The maximum zone-centre phonon frequency without LO shift, density and elastic constant C11 of crystals of space group F-43m

The table below lists the maximum zone-centre phonon frequency without LO shift, density and elastic constant C11 of 10 crystals of space group F-43m, which I calculated with MACE-MPA-0 in MACE.

```
crystal    max. phonon at Γ, no LO shift (cm⁻¹)  density (g/cm³)  C11 (GPa)
SiPb6O8                                  790.19              7.4         48
InAuPtSn                                 109.32             12.8         98
MnAgPtPb                                 131.15             12.6        102
CrCoCuPb                                 174.28             10.4        109
MnCoCuPb                                 166.54             10.5        131
TaAlCuAg                                 253.10             10.2        155
LiAlIr4O8                                576.01              9.9        181
AlAgRhRu                                 232.63              9.4        215
AlCoCuRh                                 288.56              8.3        219
SiCO4                                   1298.60              2.1        237
```

I find the highest maximum zone-centre phonon frequency without LO shift for SiCO4, at 1298.60 cm⁻¹, and the lowest for InAuPtSn, at 109.32 cm⁻¹. As a rough rule, the higher the maximum zone-centre phonon frequency without LO shift, the lower the density, with some exceptions. I would point to TaAlCuAg and AlAgRhRu as a case that goes against this. Although TaAlCuAg has the higher maximum zone-centre phonon frequency without LO shift (253.10 cm⁻¹, compared with 232.63 cm⁻¹), its density (10.2 g/cm³) is higher than that of AlAgRhRu (9.4 g/cm³). Splitting the table into the 3 crystals that contain oxygen and the rest, I find mean values of maximum zone-centre phonon frequency without LO shift of 888.27 cm⁻¹ and 193.65 cm⁻¹.